Exercise: maximum zone-centre phonon frequency without LO shift and elastic constant C33 for a set of crystals that contain magnesium

Consider the following 7 crystals that contain magnesium. Their maximum zone-centre phonon frequency without LO shift and elastic constant C33 were calculated using SIESTA 5.4.2 at the vdW-DF-cx level, and the results are given in the table. The mean atomic mass listed here is fixed by the formula and is not part of the computed data.

| crystal | max. phonon at Γ, no LO shift (cm⁻¹) | mean atomic mass (u) | C33 (GPa) |
|---|---|---|---|
| MgHgS2 (R3m) | 338 | 72.3 | 78.5 |
| Na2MgHg (P6_3/mmc) | 240 | 67.7 | 37.5 |
| MgZnSe2 (P3m1) | 298 | 61.9 | 85.5 |
| MgZn4Se2S3 (R3m) | 365 | 54.0 | 110.5 |
| Mg2PI (R3m) | 396 | 51.6 | 35.3 |
| Mg2PBr (R3m) | 392 | 39.9 | 34.2 |
| Mg2PCl (R3m) | 388 | 28.8 | 28.5 |

As a general tendency, where the mean atomic mass is higher, the elastic constant C33 is higher too. This does not hold for every pair. Although the mean atomic mass of MgHgS2 (72.3 u) is higher than that of MgZn4Se2S3 (54.0 u), the elastic constant C33 of MgHgS2 is lower: 78.5 GPa against 110.5 GPa. Consider the crystals that differ only in one element taken from the same group: Mg2PCl 28.5 GPa, Mg2PBr 34.2 GPa, Mg2PI 35.3 GPa. The elastic constant C33 rises at each step down the group. Looking down the elastic constant C33 column, the values run from 28.5 GPa for Mg2PCl up to 110.5 GPa for MgZn4Se2S3. Taking the 3 crystals that contain phosphorus on their own, we find a mean elastic constant C33 of 32.7 GPa. For the remainder the mean is 78.0 GPa.